# Crystals of space group C2/m that contain chlorine and their lattice parameter c, band gap, Poisson's ratio and lattice parameter b

We calculated lattice parameter c, band gap, Poisson's ratio and lattice parameter b for 6 crystals of space group C2/m that contain chlorine with PBE+D3(BJ), using VASP 6.6.1, and put the results in the table below.

```
crystal    c (Å)  band gap (eV)  Poisson's ratio  b (Å)
CdHgCl4   6.7609           2.31            0.338  3.895
Mg2CdCl6  6.2316           4.17            0.277  3.686
LiBiCl4   6.6387           2.84            0.269  3.926
InAgCl4   6.8147           1.80            0.306  3.819
CaMg2Cl6  6.2012           5.10            0.265  3.757
MgCdCl4   6.5056           3.90            0.280  3.725
```

There's a general trend here: the higher the Poisson's ratio, the larger the lattice parameter c, more or less. CdHgCl4 and InAgCl4 don't follow the trend. The Poisson's ratio of CdHgCl4 is 0.338, that of InAgCl4 0.306, yet CdHgCl4 has the smaller lattice parameter c: 6.7609 Å against 6.8147 Å. Of the crystals listed, 3 contain magnesium. Their Poisson's ratio averages 0.274, against 0.304 for the remaining ones.